# Density of states near the Fermi level and Fermi velocity for a set of crystals that contain silicon

The values of density of states near the Fermi level and Fermi velocity in this table are calculated, not measured. They come from HSE12 runs in the unnamed code for 9 crystals that contain silicon. The geometries used here come from an earlier relaxation with r2SCAN.

| crystal | structure | DOS within 0.2 eV of the Fermi level (states/eV per atom) | mean Fermi velocity (×10⁵ m/s) |
|---|---|---|---|
| Pt2Si | I4/mmm | 0.196 | 13.2 |
| Ta2SiGe | Cmmm | 0.296 | 10.0 |
| Ti2SiGe | Cmmm | 0.362 | 4.6 |
| W2SiGe | Cmmm | 0.503 | 8.6 |
| La2ZnSi | Amm2 | 0.549 | 2.8 |
| La2SiGe | Amm2 | 0.580 | 3.9 |
| Mo2SiGe | Cmmm | 0.603 | 7.0 |
| La2AlSi | Amm2 | 0.659 | 3.5 |
| La2InSi | Amm2 | 0.736 | 3.0 |

Crystals with a higher Fermi velocity mostly have a lower density of states near the Fermi level. The tendency has exceptions. Mo2SiGe and La2ZnSi do not fit the tendency. The Fermi velocity is 7.0 ×10⁵ m/s for Mo2SiGe and 2.8 ×10⁵ m/s for La2ZnSi. The density of states near the Fermi level is 0.603 states/eV per atom for Mo2SiGe and 0.549 states/eV per atom for La2ZnSi, so the density of states near the Fermi level of Mo2SiGe is higher.

Of all entries, Pt2Si shows the highest Fermi velocity (13.2 ×10⁵ m/s). The lowest Fermi velocity belongs to La2ZnSi (2.8 ×10⁵ m/s). The mean Fermi velocity is 3.3 ×10⁵ m/s for the 4 crystals that contain lanthanum. It is 8.7 ×10⁵ m/s for the remaining ones.